**Calculated Young's modulus and elastic constant C33 of crystals that contain caesium**

For 9 crystals that contain caesium, the Young's modulus and elastic constant C33 were calculated with PET-OMat-S. The calculations were run in UPET 0.3.1, and the results are collected in the table below. The mean atomic mass requires no calculation of the crystal. It is fixed by the composition.

| crystal | Young's modulus (GPa) | C33 (GPa) | mean atomic mass (u) |
|---|---|---|---|
| Cs4PBr (R-3m) | 9 | 11 | 107 |
| CsLiBrCl (P4/nmm) | 16 | 31 | 64 |
| CsHg4As3 (P4/mmm) | 19 | 24 | 145 |
| Cs2ZrZn3F12 (R-3m) | 48 | 56 | 43 |
| CsRb2Ga9 (I-4m2) | 49 | 61 | 78 |
| Cs2MnCoI6 (P-3m1) | 8 | 26 | 114 |
| Cs3SbAsBr9 (P3m1) | 12 | 16 | 94 |
| CsYSn2O6 (P4/mmm) | 204 | 279 | 56 |
| Cs2Rb2PCl (R-3m) | 12 | 12 | 84 |

The table shows a tendency for the Young's modulus to grow as the elastic constant C33 grows. Cs2MnCoI6 and Cs2Rb2PCl run against this tendency. Cs2MnCoI6 has the higher elastic constant C33 (26 GPa against 12 GPa), yet its Young's modulus is lower (8 GPa against 12 GPa).